**Density, Poisson's ratio and bulk modulus in crystals that contain palladium, calculated values**

This entry gives density, Poisson's ratio and bulk modulus for 9 crystals that contain palladium. The values come from PET-OMAD-S calculations in UPET.

| crystal | structure | density (g/cm³) | Poisson's ratio | bulk modulus (GPa) |
|---|---|---|---|---|
| PdPtSn8 | C222 | 8.86 | 0.35 | 65.2 |
| PdTe | NiAs type | 9.19 | 0.40 | 109.0 |
| PdTe | rock salt | 9.25 | 0.38 | 109.3 |
| Pd3Pb | Cu3Au type | 13.26 | 0.34 | 142.6 |
| LiPd2Si | Heusler | 8.15 | 0.40 | 152.8 |
| Cu3Pd | Cu3Au type | 10.10 | 0.35 | 164.9 |
| Au3Pd | Cu3Au type | 17.80 | 0.41 | 171.5 |
| ZnHgPd6 | P-6m2 | 12.52 | 0.40 | 173.6 |
| TaPd2 | Immm | 14.26 | 0.34 | 215.6 |

Au3Pd has the highest density in the table, 17.80 g/cm³. LiPd2Si has the lowest density, 8.15 g/cm³. A higher bulk modulus mostly goes with a higher density in this table.

An example that breaks the trend is LiPd2Si, whose bulk modulus of 152.8 GPa is higher than the 109.0 GPa of PdTe (NiAs type), but whose density of 8.15 g/cm³ is lower than the 9.19 g/cm³ of PdTe (NiAs type). Cu3Pd against Pd3Pb is likewise an exception. Bulk modulus: 164.9 GPa for Cu3Pd, 142.6 GPa for Pd3Pb. Density: 10.10 g/cm³ for Cu3Pd, 13.26 g/cm³ for Pd3Pb. So Cu3Pd has the higher bulk modulus but the lower density. Similar bulk modulus does not mean similar density here. Au3Pd and ZnHgPd6 have 171.5 GPa and 173.6 GPa, but 17.80 g/cm³ and 12.52 g/cm³.